# Calculated effective electron mass and ionisation energy of single layers

For 9 single layers I computed effective electron mass and ionisation energy at the PBE level in GPAW. The table gives the values.

```
crystal        electron mass (mₑ)  ionisation energy (eV)
ZrSn3S8                      0.37                   6.639
ScBiSb2Te4Se2                0.17                   5.264
PbCl2                        0.45                   7.336
MnBi2Te2Se2                  0.11                   5.078
PI3                          0.45                   6.021
ZrHf3Se5S3                   0.34                   5.762
In2SeS                       0.21                   5.583
ScSbTe2Se                    0.14                   5.223
Bi2Sb2Te4SeS                 0.10                   5.193
```

As a rule, the effective electron mass is larger where the ionisation energy is higher, though not in every case. An exception is ZrSn3S8: its ionisation energy (6.639 eV) is higher than that of PI3 (6.021 eV), yet its effective electron mass (0.37 mₑ) is smaller than that of PI3 (0.45 mₑ). The largest value of ionisation energy in this set, 7.336 eV, is that of PbCl2. The smallest, 5.078 eV, is that of MnBi2Te2Se2.